**Values of gap between filled and empty levels, outward shift of the neighbours and maximum shift of a host atom across point defects in crystals that contain aluminium**

Using VASP at the PBEsol level, we calculated the gap between filled and empty levels, outward shift of the neighbours and maximum shift of a host atom of 10 point defects in crystals that contain aluminium. The table summarizes the results.

\begin{tabular}{lrrrrr}
\hline
crystal & crystal structure & defect & gap between filled and empty levels (eV) & mean outward shift of neighbours (Å) & max. shift of a host atom (Å) \\
\hline
Al2In3As4P & R3m & P-on-As antisite (next to 4 In), cell of 30 atoms & 0.483 & -0.1 & 0.07 \\
Sc4Al3GaN8 & Pm & N vacancy (next to 2 Ga and 4 Sc), cell of 31 atoms & 0.000 & 0.0 & 0.07 \\
AlGa2N3 & P3m1 & N vacancy (site 4 of 6), cell of 47 atoms & 0.000 & 0.0 & 0.09 \\
Al7Sb3As4 & R3m & As-on-Sb antisite (site 3 of 3), cell of 42 atoms & 0.543 & -0.1 & 0.15 \\
ScAlIn2O6 & R3 & In-on-Al antisite, cell of 40 atoms & 2.565 & 0.2 & 0.21 \\
AlInCdO4 & Cm & In vacancy, −1.6\% biaxial strain in the (11-20) plane, cell of 27 atoms & 0.000 & 0.2 & 0.27 \\
LiAlO2 & P4\_12\_12 & Al vacancy, cell of 31 atoms & 0.309 & 0.2 & 0.31 \\
AlGa3O6 & R3 & O vacancy (site 2 of 2), cell of 39 atoms & 2.666 & -0.1 & 0.32 \\
AlInSbP & R3m & Al vacancy, cell of 27 atoms & 0.000 & -0.4 & 0.46 \\
Al4SbAs3 & Cm & Al vacancy (site 4 of 4), +1.2\% biaxial strain in the (10-10) plane, cell of 31 atoms & 0.000 & -0.2 & 0.47 \\
\hline
\end{tabular}

Across these crystals, the outward shift of the neighbours does not follow the gap between filled and empty levels in any evident way. For the 4 crystals that contain oxygen, the gap between filled and empty levels averages 1.385 eV, compared with 0.171 eV for the rest.